## Calculated maximum shift of a host atom and gap between filled and empty levels for helium interstitials

Here we have 12 helium interstitials, and the table gives their maximum shift of a host atom and gap between filled and empty levels as we calculate them with r2SCAN in VASP.

| crystal | crystal structure | defect | max. shift of a host atom (Å) | gap between filled and empty levels (eV) |
|---|---|---|---|---|
| Ga5As3N2 | Imm2 | He interstitial, cell of 31 atoms | 0.12 | 0.0 |
| SiC | zinc blende | He interstitial, cell of 55 atoms | 0.05 | 1.9 |
| Al2SiO5 | Pnma | He interstitial, cell of 33 atoms | 0.20 | 6.1 |
| SnPb4Te3Se2 | R3m | He interstitial, cell of 31 atoms | 0.12 | 0.6 |
| Na2CdSiO4 | C222_1 | He interstitial, cell of 33 atoms | 0.51 | 3.1 |
| CaH2 | Pnma | He interstitial, cell of 25 atoms | 0.24 | 3.5 |
| Ge6TeSe5 | Cm | He interstitial, cell of 37 atoms | 0.41 | 0.6 |
| AlGaIn6N8 | P3m1 | He interstitial, cell of 33 atoms | 0.03 | 0.8 |
| Ba2ZrTe2S2 | I4/mmm | He interstitial, cell of 36 atoms | 0.10 | 0.3 |
| Si6Ge5C | Cm | He interstitial, cell of 37 atoms | 0.07 | 0.4 |
| Si15Ge | Amm2 | He interstitial, cell of 33 atoms | 0.04 | 0.8 |
| Ga4InN5 | I-4 | He interstitial, cell of 31 atoms | 0.05 | 1.6 |

The He interstitial in Al2SiO5 has the largest gap between filled and empty levels in the table, 6.1 eV, and the He interstitial in Ga5As3N2 has the smallest, 0.0 eV. Sorting by maximum shift of a host atom doesn't sort the crystals by gap between filled and empty levels in any clear way.